For 8 crystals of the CdI2 type, we calculated the density and lattice parameter a with PET-MAD-S 1.6 in UPET 0.3.1, and the results are collected in the table below.

```
crystal  density (g/cm³)  a (Å)
Ag2F                 8.8  2.999
Ag2H                 9.6  2.983
Hg2F                12.3  3.075
WMo2                13.1  4.474
Rh2Ir               15.8  2.701
W2Mo                16.2  4.473
W2N                 17.4  2.811
TaW2                18.4  4.537
```

The lattice parameter a ranges from 2.701 Å for Rh2Ir to 4.537 Å for TaW2. Comparing the density with the lattice parameter a across the table reveals no clear trend. Of the crystals in the table, 4 contain tungsten. Their mean lattice parameter a is 4.074 Å, whereas that of the others is 2.940 Å.